Mean nearest-neighbour distance, formation energy and minimum direct gap of crystals that contain bismuth

This table contains calculated values of the mean nearest-neighbour distance, formation energy and minimum direct gap for 10 crystals that contain bismuth. The calculations were made with PBEsol in Quantum ESPRESSO.

```
crystal,structure,mean nearest-neighbour distance (Å),formation energy (eV/atom),minimum direct gap (eV)
NaBiS2,R-3m,2.84,-0.7827,1.5
TlBiCl4,Cmmm,2.76,-1.0058,1.6
K2NbBiO6,Fm-3m,2.17,-1.8578,0.4
BaNaTiBiO6,F-43m,2.15,-2.1144,0.7
Ta2PbBi2O9,I4/mmm,2.10,-2.1189,2.7
BaNaHfBiO6,F-43m,2.23,-2.2593,1.4
Sc2AlBiO6,P-6m2,2.03,-2.5855,2.1
KHf2BiO6,P4/mmm,2.20,-2.6787,2.8
LaScAlBiO6,Pm,2.00,-2.7311,2.1
KHf2BiO6,Amm2,2.13,-2.7419,3.9
```

Crystals with a larger minimum direct gap tend to have a lower formation energy. NaBiS2 does not follow this tendency. Compared with K2NbBiO6, it has the larger minimum direct gap (1.5 eV against 0.4 eV), but the higher formation energy (-0.7827 eV/atom against -1.8578 eV/atom). Averaged over the 3 crystals that contain hafnium, the formation energy is -2.5600 eV/atom. Over the other crystals it is -1.8852 eV/atom. The formation energy ranges from -2.7419 eV/atom for KHf2BiO6 (Amm2) to -0.7827 eV/atom for NaBiS2.

The calculations do not indicate whether each crystal can be made, and some of those listed exist only on paper.